On the longitudinal speed of sound and bulk modulus of crystals that contain sodium

For 9 crystals that contain sodium, the longitudinal speed of sound and bulk modulus were calculated with PET-OMAD-S using UPET 0.3.1, and the results are gathered in the following table.

| crystal | structure | longitudinal speed of sound (km/s) | bulk modulus (GPa) |
|---|---|---|---|
| NaPt2S3 | R-3m | 2.89 | 36.3 |
| RbNa3Br4 | Pm-3m | 3.17 | 19.1 |
| NaSb2 | cubic Laves | 3.28 | 38.8 |
| Na4MgZn3As4 | I-42m | 4.01 | 36.9 |
| Na8Se3O | Pm-3m | 4.11 | 26.8 |
| NaSrLiGeS4 | I-4 | 4.29 | 39.0 |
| KNa3O2 | Pn-3m | 4.85 | 42.9 |
| KNa3F4 | Pm-3m | 5.39 | 42.4 |
| Na2HfMoO6 | R3 | 5.97 | 123.2 |

Within this set, Na2HfMoO6 has the highest bulk modulus, at 123.2 GPa, whereas RbNa3Br4 has the lowest bulk modulus, at 19.1 GPa. The bulk modulus and the longitudinal speed of sound broadly move together in this set, so that crystals with a higher bulk modulus mostly show a higher longitudinal speed of sound as well. NaSb2 runs against this tendency: its bulk modulus of 38.8 GPa is higher than that of Na8Se3O (26.8 GPa), yet its longitudinal speed of sound, 3.28 km/s, is lower than the 4.11 km/s found for Na8Se3O. The 3 crystals that contain oxygen have a mean bulk modulus of 64.3 GPa, while the remaining ones have a mean of 35.4 GPa.